The table holds band gap and effective electron mass for 7 crystals of three elements. The values come from LAK calculations run in VASP 6.6.1. Relaxation of the structures was done first, with PBE. No calculation lies behind the mean atomic mass. The formula fixes it.

| crystal | structure | mean atomic mass (u) | band gap (eV) | electron mass (mₑ) |
|---|---|---|---|---|
| CuBF4 | Cmcm | 25.06 | 2.154 | 0.775 |
| HfWO5 | I4mm | 63.19 | 2.090 | 0.513 |
| Ag3BiSe3 | R3c | 109.93 | 1.096 | 0.482 |
| SiSn3O8 | C2 | 42.68 | 2.782 | 0.452 |
| Sc2GaN3 | Immm | 33.61 | 1.539 | 0.438 |
| KAuBr2 | P-3m1 | 98.97 | 1.482 | 0.333 |
| Mg3ZnO4 | Cmmm | 25.29 | 4.182 | 0.327 |

Band gap and mean atomic mass tend to move in opposite directions in this table. An exception: HfWO5, with band gap 2.090 eV, has a mean atomic mass of 63.19 u, while Sc2GaN3, with band gap 1.539 eV, has 33.61 u. So HfWO5 has the larger band gap, but its mean atomic mass is higher. The mean band gap is 3.018 eV among the 3 crystals that contain oxygen and 1.568 eV among the rest. Band gap ranges from 1.096 eV for Ag3BiSe3 to 4.182 eV for Mg3ZnO4.